### The elastic constant C12, elastic constant C33, mean nearest-neighbour distance and longitudinal speed of sound of selected crystals of space group P-6m2, as calculated

This data set lists the elastic constant C12, elastic constant C33, mean nearest-neighbour distance and longitudinal speed of sound of 13 crystals of space group P-6m2, all calculated with PET-OMAD-S in UPET.

| crystal | C12 (GPa) | C33 (GPa) | mean nearest-neighbour distance (Å) | longitudinal speed of sound (km/s) |
|---|---|---|---|---|
| TaNb2CN2 | 163.1 | 669.5 | 2.21 | 7.09 |
| HfNbV2N4 | 176.2 | 555.3 | 2.10 | 7.35 |
| HfTi2NbN4 | 164.4 | 497.1 | 2.15 | 7.18 |
| ZrHfTiN3 | 153.3 | 496.6 | 2.20 | 6.86 |
| W2SiC | 205.7 | 479.2 | 2.29 | 5.99 |
| HfNbN2 | 167.4 | 458.9 | 2.21 | 6.27 |
| Nb2SiC | 163.4 | 395.9 | 2.35 | 6.91 |
| TiNb4AlC2 | 105.6 | 289.2 | 2.35 | 6.24 |
| GaIr2Bi | 132.3 | 288.7 | 2.61 | 3.73 |
| Pd2TeSe | 115.2 | 171.3 | 2.70 | 3.93 |
| Na2ZrWS4 | 54.9 | 102.8 | 2.57 | 4.74 |
| Sc3Hf | 38.4 | 97.2 | 3.12 | 4.13 |
| BaAlGe | 30.1 | 66.8 | 2.86 | 4.35 |

The mean nearest-neighbour distance is largest for Sc3Hf, with 3.12 Å, and smallest for HfNbV2N4, with 2.10 Å. A higher elastic constant C33 mostly goes together with a smaller mean nearest-neighbour distance in this set, with some exceptions. Set against HfTi2NbN4, TaNb2CN2 breaks the pattern: with 669.5 GPa its elastic constant C33 is higher than the 497.1 GPa of HfTi2NbN4, but with 2.21 Å its mean nearest-neighbour distance is larger than the 2.15 Å of HfTi2NbN4.